Crystals that contain nitrogen, minimum direct gaps

The table lists minimum direct gaps for 8 crystals that contain nitrogen, calculated with optB86b-vdW in VASP. The crystal structures were relaxed beforehand with rVV10. Mean atomic mass is fixed by the formula and is not a calculated quantity.

```
crystal            minimum direct gap (eV)  mean atomic mass (u)
InBN2 (Pmma)                          0.22                 38.41
Al4B4PN7 (Pm)                         0.99                 17.51
AlBN2 (Amm2)                          2.67                 16.45
AlB3N4 (Amm2)                         2.73                 14.43
AlBN2 (Pmma)                          2.66                 16.45
SiPb2N2Cl2 (C2/m)                     2.26                 77.34
ScBN2 (Pmma)                          1.23                 20.95
GaB3P2N2 (Pmm2)                       1.45                 24.01
```

- Crystals with a larger minimum direct gap mostly have a lower mean atomic mass.
- Compare SiPb2N2Cl2 and Al4B4PN7: minimum direct gap 2.26 eV against 0.99 eV, mean atomic mass 77.34 u against 17.51 u. Here the larger minimum direct gap comes with a mean atomic mass that is higher.
- Minimum direct gap ranges from 0.22 eV for InBN2 to 2.73 eV for AlB3N4.
- The mean minimum direct gap is 2.26 eV among the 4 crystals that contain aluminium and 1.29 eV among the others.